The electron affinity and band gap shown below were not measured but calculated, with rev-vdW-DF2 in VASP 6.6.1, for 6 films that contain selenium. Before these calculations, the crystal structures had already been relaxed with a different method, PBEsol.

```
crystal,crystal structure,film,electron affinity (eV),band gap (eV)
TeSe5(100),C2,15.8 Å,5.29,0.356
Ge4Sn2Te3Se3(010),Cm,12.5 Å,4.30,0.437
ScInSe3(11-20),P6_3/mmc,8.6 Å,4.40,0.992
SnPbSeS(11-20),R3m,4.2 Å,3.59,1.270
ZnSe(110),zinc blende,17.9 Å,4.26,1.532
Pb2SeS(11-20),R-3m,4.3 Å,3.40,1.542
```

Of all the crystals listed, TeSe5(100) has the largest electron affinity (5.29 eV) and Pb2SeS(11-20) the smallest (3.40 eV). There is a clear inverse trend between the electron affinity and the band gap. On the whole, the crystals with a larger electron affinity show a smaller band gap. Not every pair follows the trend, however. ScInSe3(11-20) has a larger electron affinity than Ge4Sn2Te3Se3(010), with 4.40 eV compared with 4.30 eV, but its band gap of 0.992 eV is larger than the 0.437 eV of Ge4Sn2Te3Se3(010).